# Calculated density of states near the Fermi level, maximum shift of a host atom and outward shift of the neighbours of molybdenum vacancies

The 16 molybdenum vacancies in the table are listed with their density of states near the Fermi level, maximum shift of a host atom and outward shift of the neighbours. These were obtained from calculations with PBEsol in VASP.

```
crystal	crystal structure	defect	DOS within 0.4 eV of the Fermi level (states/eV per atom)	max. shift of a host atom (Å)	mean outward shift of neighbours (Å)
PtMo3	Pm-3n	Mo vacancy, cell of 31 atoms	0.986	0.12	-0.049
PtMo	WC type	Mo vacancy, −1% biaxial strain in the (0001) plane, cell of 35 atoms	0.810	0.06	-0.031
TaWMo2	Heusler	Mo vacancy, cell of 31 atoms	0.578	0.09	-0.043
CrMoC2	P-3m1	Mo vacancy, cell of 35 atoms	0.537	0.07	0.038
WMo	CsCl type	Mo vacancy, cell of 31 atoms	0.518	0.03	-0.021
Hf2Mo2C3	R3m	Mo vacancy (6-fold site), cell of 27 atoms	0.478	0.08	0.046
TaMoC2	P-6m2	Mo vacancy, cell of 35 atoms	0.452	0.18	0.163
MoN	P6_3/mmc	Mo vacancy (site 2 of 2), cell of 31 atoms	0.401	0.09	0.004
WMo3N4	P-6m2	Mo vacancy (site 2 of 2), cell of 31 atoms	0.377	0.10	0.003
BaMoO3	cubic perovskite	Mo vacancy, cell of 39 atoms	0.350	0.14	0.141
MoB2	R-3m	Mo vacancy, cell of 23 atoms	0.293	0.06	-0.033
TiNb2MoN4	Pmm2	Mo vacancy, cell of 31 atoms	0.288	0.13	0.095
WMoSi2Ge2	C2/m	Mo vacancy, cell of 35 atoms	0.184	0.06	-0.043
MoSiGe	I4mm	Mo vacancy, cell of 26 atoms	0.183	0.10	-0.019
MoSi2	I4/mmm	Mo vacancy, cell of 26 atoms	0.141	0.04	-0.026
WMoSi4	Cmmm	Mo vacancy, cell of 35 atoms	0.126	0.08	-0.042
```

In this table, the density of states near the Fermi level and the outward shift of the neighbours show no clear relation. For the 4 crystals that contain silicon, the density of states near the Fermi level averages 0.159 states/eV per atom, compared with 0.506 states/eV per atom for all others. Compare the Mo vacancy in MoB2 and the Mo vacancy in TiNb2MoN4: density of states near the Fermi level 0.293 states/eV per atom and 0.288 states/eV per atom, outward shift of the neighbours -0.033 Å and 0.095 Å. The first pair is close, the second is not. The highest density of states near the Fermi level belongs to the Mo vacancy in PtMo3 (0.986 states/eV per atom), the lowest density of states near the Fermi level to the Mo vacancy in WMoSi4 (0.126 states/eV per atom).